Crystals that contain oxygen: bulk modulus, elastic constant C44 and density

For 13 crystals that contain oxygen, the bulk modulus, elastic constant C44 and density were computed at the MACE-MPA-0 level in MACE 0.3.16 and are listed here. Some of these crystals exist only on paper, and calculations of this kind do not tell whether they can be made.

| crystal | structure | bulk modulus (GPa) | C44 (GPa) | density (g/cm³) |
|---|---|---|---|---|
| CdPdO2 | P4/mmm | 147.62 | 12.5 | 8.24 |
| GdTiO3 | cubic perovskite | 210.06 | 53.7 | 7.00 |
| Zr5C2O3 | R-3m | 224.03 | 79.5 | 6.89 |
| Mg2ZnHgO4 | P4/mmm | 135.90 | 65.0 | 6.82 |
| Ba3RhSbO7 | I4mm | 96.85 | 41.9 | 6.56 |
| Ti2GePbO6 | P4/mmm | 166.11 | 70.3 | 6.42 |
| Zn3GeO4 | P4/mmm | 141.24 | 39.1 | 6.17 |
| AlInO3 | cubic perovskite | 146.09 | 81.0 | 6.05 |
| ZrCdO3 | R32 | 129.07 | 32.6 | 6.01 |
| CdCu2SnO4 | P-3m1 | 99.24 | 11.7 | 5.85 |
| BaO | rock salt | 63.84 | 32.2 | 5.83 |
| LiGaO2 | P4_12_12 | 85.08 | 46.7 | 3.85 |
| Ca3TiO5 | I4/mcm | 88.00 | 28.6 | 3.35 |

Crystals with a higher bulk modulus mostly had a higher density as well, though not in every case. An exception to this was found in AlInO3 compared with Ba3RhSbO7: 146.09 GPa against 96.85 GPa for the bulk modulus, which is higher for AlInO3, but 6.05 g/cm³ against 6.56 g/cm³ for the density, which is lower for AlInO3. Another case that did not fit was Zr5C2O3 compared with CdPdO2. With 224.03 GPa, Zr5C2O3 had the higher bulk modulus of the two (CdPdO2: 147.62 GPa). Its density, however, was lower, with 6.89 g/cm³ for Zr5C2O3 and 8.24 g/cm³ for CdPdO2. A similar bulk modulus did not mean a similar density: CdPdO2 had 147.62 GPa and 8.24 g/cm³, AlInO3 had 146.09 GPa and 6.05 g/cm³.